## Crystals of three elements: calculated effective hole mass and band gap

The effective hole mass and band gap of 6 crystals of three elements are listed below. They were computed with VASP, using r2SCAN. Before these calculations, the structures were relaxed with PBEsol. The mean atomic mass depends only on the formula, not on the calculations.

```
crystal,hole mass (mₑ),band gap (eV),mean atomic mass (u)
In3BN4 (P3m1),0.2,0.440,51.41
Zr4Se3S5 (Cm),0.4,0.347,63.51
Si3PbC4 (P-43m),0.6,2.376,42.44
TiNiSi (half-Heusler),1.0,0.874,44.88
ScAl5N6 (P3m1),1.5,3.447,21.99
ZrSiO4 (I4_1/a),1.5,4.831,30.55
```

Of all crystals in the table, ZrSiO4 has the largest band gap, at 4.831 eV. The smallest band gap belongs to Zr4Se3S5, at 0.347 eV. As a tendency, the band gap is smaller in crystals whose mean atomic mass is higher. This does not hold for every pair. The tendency fails for ZrSiO4 and ScAl5N6. Of the two, ZrSiO4 has the higher mean atomic mass, with 30.55 u against 21.99 u. But the band gap of ZrSiO4 is larger: 4.831 eV against 3.447 eV.